Computed values for crystals that contain oxygen: electronic permittivity and minimum direct gap

Using LDA as implemented in Quantum ESPRESSO, the electronic permittivity and minimum direct gap were computed for 11 crystals that contain oxygen. The table summarizes these values. Before these calculations, the structures had been relaxed with PBEsol. The mean atomic mass is derived from the composition given by the formula, not from any calculation.

```
crystal          electronic relative permittivity  minimum direct gap (eV)  mean atomic mass (u)
Cs2O (R-3m)                                  4.76                     1.40                  93.9
BaTiB2O6 (R-3)                               4.20                     2.57                  30.3
SrO2 (I4/mmm)                                3.36                     2.70                  39.9
KNbO3 (Amm2)                                 5.57                     2.74                  36.0
NaNbO3 (Amm2)                                5.35                     2.90                  32.8
RbNbO3 (Amm2)                                5.37                     2.94                  45.3
SiGeO4 (Cmmm)                                3.90                     3.04                  27.5
ZrHfO4 (Cmmm)                                4.89                     3.58                  55.6
Al2O3 (R3m)                                  3.30                     4.11                  20.4
SiO2 (P4_12_12)                              2.27                     5.38                  20.0
BeO (P4_2/mnm)                               3.02                     7.20                  12.5
```

Among the crystals in the table, BeO has the largest minimum direct gap, at 7.20 eV, and Cs2O the smallest, at 1.40 eV. A higher mean atomic mass usually goes together with a smaller minimum direct gap in this table. The comparison of ZrHfO4 with BaTiB2O6 runs against this pattern. Although ZrHfO4 has a higher mean atomic mass (55.6 u versus 30.3 u), its minimum direct gap of 3.58 eV is larger than that of BaTiB2O6 (2.57 eV). The minimum direct gap does not change in one direction along the series NaNbO3 2.90 eV, KNbO3 2.74 eV, RbNbO3 2.94 eV, even though only one element is replaced by the next one down its group.